### Point defects in crystals that contain magnesium: maximum atomic spin moment and gap between filled and empty levels

The following values of maximum atomic spin moment and gap between filled and empty levels were obtained by calculation for 7 point defects in crystals that contain magnesium. All calculations used r2SCAN as implemented in the unnamed plane-wave code.

| crystal | crystal structure | defect | max. spin moment of an atom (μB) | gap between filled and empty levels (eV) |
|---|---|---|---|---|
| La2MgGeO6 | R-3 | Al-doped, cell of 40 atoms | 0.07 | 0.000 |
| MgZnO2 | R-3m | Zn vacancy, cell of 51 atoms | 0.11 | 0.000 |
| NaMgAs | P4/nmm | As interstitial, cell of 49 atoms | 0.16 | 0.450 |
| Mg2SiO4 | P-3m1 | 12.5% In | 0.28 | 0.048 |
| Mg2ZnSe2S | I-4m2 | 11.1% As | 0.33 | 0.387 |
| MgCdSeS | Pmm2 | As-doped, cell of 32 atoms | 0.35 | 0.593 |
| MgO | wurtzite | 6.25% N | 0.62 | 1.426 |

A larger gap between filled and empty levels mostly goes together with a larger maximum atomic spin moment in this table. The As interstitial in NaMgAs and Mg2SiO4 with 12.5% In do not follow the tendency. The gap between filled and empty levels is 0.450 eV for the As interstitial in NaMgAs and 0.048 eV for Mg2SiO4 with 12.5% In, so larger for the As interstitial in NaMgAs, while the maximum atomic spin moment of the As interstitial in NaMgAs (0.16 μB) is smaller than that of Mg2SiO4 with 12.5% In (0.28 μB).